**Computed effective electron mass, band gap and mean nearest-neighbour distance for crystals that contain magnesium**

For this sheet I ran PBE+D3(BJ) calculations in VASP on 13 crystals that contain magnesium. The table gives the resulting effective electron mass, band gap and mean nearest-neighbour distance. The column of mean atomic mass needs no calculation, since the formula determines it. The band gaps here come from PBE+D3(BJ), which usually gives smaller values than measurement. Whether all of these crystals can be made is not something these calculations show, and some exist only on paper.

| crystal | structure | electron mass (mₑ) | band gap (eV) | mean atomic mass (u) | mean nearest-neighbour distance (Å) |
|---|---|---|---|---|---|
| Mg3Bi2S2Cl8 | C2/m | 0.9 | 1.9 | 55.91 | 2.5937 |
| Mg2PbI6 | R3m | 0.6 | 2.5 | 113.02 | 3.0269 |
| MgTeO | R3 | 0.5 | 0.4 | 55.97 | 2.1071 |
| Mg3H4O5 | P-3m1 | 0.4 | 4.1 | 13.08 | 1.3437 |
| Mg2Zn2Br3Cl5 | P1 | 0.4 | 3.7 | 49.69 | 2.5166 |
| MgHgBr2Cl2 | Cm | 0.4 | 2.1 | 75.93 | 2.6101 |
| Mg4H2O5 | P-3m1 | 0.4 | 4.5 | 16.29 | 1.6885 |
| MgCdSnO3 | P4mm | 0.4 | 0.9 | 50.57 | 2.1257 |
| KMgH3 | cubic perovskite | 0.4 | 2.6 | 13.29 | 2.1402 |
| MgSn5O6 | P4mm | 0.3 | 0.5 | 59.49 | 2.1769 |
| CsMgBr3 | P6_3/mmc | 0.3 | 4.2 | 79.39 | 2.8976 |
| Mg3CdO4 | P-43m | 0.3 | 2.1 | 31.17 | 2.0120 |
| MgZn2Si3N6 | Cm | 0.3 | 1.0 | 26.95 | 1.7788 |

Crystals with a higher mean atomic mass mostly have a larger mean nearest-neighbour distance as well. Not every pair follows this. For MgTeO the mean atomic mass is 55.97 u and for Mg2Zn2Br3Cl5 it is 49.69 u, so MgTeO has the higher mean atomic mass, yet the mean nearest-neighbour distance of MgTeO, 2.1071 Å, is smaller than that of Mg2Zn2Br3Cl5, 2.5166 Å. Although Mg3H4O5 and KMgH3 have nearly equal mean atomic masses, 13.08 u and 13.29 u, their mean nearest-neighbour distances of 1.3437 Å and 2.1402 Å are clearly different. I find the largest mean nearest-neighbour distance for Mg2PbI6 (3.0269 Å) and the smallest for Mg3H4O5 (1.3437 Å).